The table lists 6 point defects in crystals that contain oxygen. For each crystal it gives the maximum atomic spin moment and gap between filled and empty levels. All values were calculated with DD-RSH-CAM in the unnamed plane-wave code. The crystal structures were relaxed beforehand with PBEsol.

```
crystal    crystal structure                        defect  max. spin moment of an atom (μB)  gap between filled and empty levels (eV)
BaNiO3                P6_3mc    Cu-doped, cell of 30 atoms                              1.35                                       0.0
ZrO2                  P2_1/c    Gd-doped, cell of 24 atoms                              6.96                                       1.6
SiO2                      C2                        25% Sb                              0.26                                       5.3
KNbO3                   P4mm    Hf-doped, cell of 30 atoms                              0.16                                       0.0
NiO                     R-3m    Mn-doped, cell of 28 atoms                              4.40                                       3.5
Ba2LaNbO6               I4/m  La vacancy, cell of 39 atoms                              0.65                                       2.0
```

Of all crystals here, Gd-doped ZrO2 has the largest maximum atomic spin moment. Its value is 6.96 μB. The smallest maximum atomic spin moment is that of Hf-doped KNbO3, at 0.16 μB. The gap between filled and empty levels and the maximum atomic spin moment seem unrelated in this set.